Defect formation energy and maximum gap near the Fermi level of point defects in crystals that contain scandium

Listed here are 18 point defects in crystals that contain scandium together with their defect formation energy and maximum gap near the Fermi level. The values were computed with PBE in the unnamed code.

\begin{tabular}{lrrrr}
\hline
crystal & crystal structure & defect & defect formation energy (eV) & max. gap near the Fermi level (eV) \\
\hline
Sc2InN3 & Immm & Sc-on-In antisite, cell of 30 atoms & -4.7 & 1.053 \\
Sc4In3N7 & C2/m & Sc-on-In antisite (site 2 of 2), cell of 28 atoms & -4.5 & 1.240 \\
YScGaN3 & P3m1 & Y-on-Ga antisite, cell of 24 atoms & -2.5 & 0.505 \\
ScInCdO4 & R3m & Sc interstitial, cell of 29 atoms & -1.5 & 1.487 \\
Sc3BiTe3Se2S & – & Se vacancy (next to 2 Bi and 4 Sc), sheet, cell of 19 atoms & 3.0 & 0.263 \\
Sc4AlN5 & R-3m & N vacancy (site 3 of 3), cell of 39 atoms & 3.5 & 0.262 \\
YSc2Al2InN6 & P1 & In-on-Sc antisite (site 1 of 2), cell of 36 atoms & 3.6 & 2.354 \\
Sc5InN6 & P2/m & N vacancy (site 3 of 4), cell of 23 atoms & 3.7 & 0.447 \\
ScAl3Ga2N6 & C2/m & N vacancy (site 2 of 2), cell of 35 atoms & 3.7 & 1.733 \\
Sc2TaNbO8 & P2 & Cu interstitial, cell of 25 atoms & 4.0 & 1.455 \\
ScGa3O6 & Cm & O vacancy (next to 2 Ga and 1 Sc), cell of 29 atoms & 4.6 & 1.680 \\
ScAl3O6 & R3 & O vacancy (site 2 of 2), cell of 39 atoms & 6.5 & 2.530 \\
ScGaN2 & P-4m2 & Ga vacancy, cell of 31 atoms & 6.7 & 1.733 \\
Sc2SeO2 & I4/mmm & Sc vacancy, cell of 44 atoms & 8.1 & 1.547 \\
LaSc2GaO6 & R3 & Sc vacancy (site 1 of 2), cell of 39 atoms & 11.9 & 4.020 \\
ScAgO2 & P6\_3/mmc & Sc vacancy, cell of 31 atoms & 12.2 & 1.965 \\
Sc3GaO6 & R-3 & Sc vacancy (site 1 of 2), cell of 39 atoms & 13.5 & 4.007 \\
LuScTa2O8 & C2 & Ta vacancy (site 1 of 2), cell of 23 atoms & 16.4 & 3.138 \\
\hline
\end{tabular}

The data show that a larger maximum gap near the Fermi level is usually found alongside a higher defect formation energy. Compared with the In-on-Sc antisite in YSc2Al2InN6, the Sc vacancy in Sc2SeO2 has a higher defect formation energy, 8.1 eV against 3.6 eV. Its maximum gap near the Fermi level, however, is smaller: 1.547 eV against 2.354 eV. Another exception is found for the N vacancy in Sc5InN6 and the Sc interstitial in ScInCdO4. Although the N vacancy in Sc5InN6 has the higher defect formation energy (3.7 eV, against -1.5 eV for the Sc interstitial in ScInCdO4), its maximum gap near the Fermi level of 0.447 eV is smaller than that of the Sc interstitial in ScInCdO4, which is 1.487 eV. Averaged over the 9 crystals that contain oxygen, the maximum gap near the Fermi level is 2.425 eV, against 1.066 eV for the remaining crystals. The largest maximum gap near the Fermi level in the table is that of the Sc vacancy in LaSc2GaO6, at 4.020 eV, and the smallest is that of the N vacancy in Sc4AlN5, at 0.262 eV.